The maximum atomic spin moment and gap between filled and empty levels reported here for 10 point defects in crystals that contain niobium are calculated values. I obtained them with r2SCAN, as implemented in VASP 6.6.1, and list them in the table.

| crystal | crystal structure | defect | max. spin moment of an atom (μB) | gap between filled and empty levels (eV) |
|---|---|---|---|---|
| TaNbV2O10 | Pm | 5% N | 0.578 | 0.6 |
| TaNbAl2O8 | Pnc2 | Al-on-Nb antisite, cell of 48 atoms | 0.561 | 0.2 |
| Sc2TaNbO8 | Immm | 4.17% N | 0.544 | 1.3 |
| NbS2I2 | – | 25% Te, sheet | 0.398 | 0.3 |
| Li3NbS4 | P-43m | 12.5% As | 0.330 | 0.0 |
| ScNbO4 | P2/c | Ge-doped, cell of 48 atoms | 0.301 | 0.1 |
| Ba3Nb2O8 | R-3m | Hf-doped, cell of 26 atoms | 0.223 | 0.0 |
| Li2TaNbO6 | R3 | Sn-doped, cell of 40 atoms | 0.187 | 0.0 |
| LiNbO3 | R3c | Pb-doped, cell of 40 atoms | 0.161 | 0.0 |
| RbNbO3 | Amm2 | Rb vacancy, cell of 29 atoms | 0.108 | 0.0 |

Crystals with a larger gap between filled and empty levels tend to have a larger maximum atomic spin moment as well, although the trend is not strict. The trend breaks down for Sc2TaNbO8 with 4.17% N relative to TaNbV2O10 with 5% N. Its gap between filled and empty levels is larger, at 1.3 eV against 0.6 eV, but its maximum atomic spin moment is smaller, at 0.544 μB against 0.578 μB. I find a mean gap between filled and empty levels of 0.5 eV for the 4 crystals that contain tantalum, and of 0.1 eV for the rest.